Crystals of space group R3: formation energy and transverse speed of sound

This table contains 12 crystals of space group R3 together with their formation energy and transverse speed of sound, each calculated with MACE-MPA-0 as implemented in MACE.

| crystal | formation energy (eV/atom) | transverse speed of sound (km/s) |
|---|---|---|
| Sc3Ga2InN6 | -0.9882 | 3.161 |
| ScAl2InS6 | -1.0723 | 3.152 |
| CaMgSiCO6 | -2.5113 | 3.359 |
| LuY2ScO6 | -3.7054 | 3.430 |
| Zn2SiSnO6 | -1.9094 | 3.995 |
| Ti3Ag2P6TeO24 | -2.3522 | 3.360 |
| LuYSc2O6 | -3.6928 | 3.648 |
| Be4CdAu3 | -0.0218 | 1.908 |
| Al3GaIn4O12 | -2.2209 | 3.700 |
| Pt4SbP7 | -0.5762 | 3.145 |
| YScAlInO6 | -2.9779 | 3.770 |
| Mg2ZrSiO6 | -2.9817 | 4.519 |

Of the crystals in the table, Be4CdAu3 has the highest formation energy (-0.0218 eV/atom) and LuY2ScO6 the lowest formation energy (-3.7054 eV/atom). For most pairs of crystals in the table, the one with the higher transverse speed of sound has the lower formation energy. Although the transverse speed of sound of Zn2SiSnO6 (3.995 km/s) is higher than that of LuY2ScO6 (3.430 km/s), the formation energy of Zn2SiSnO6 (-1.9094 eV/atom) is higher than that of LuY2ScO6 (-3.7054 eV/atom).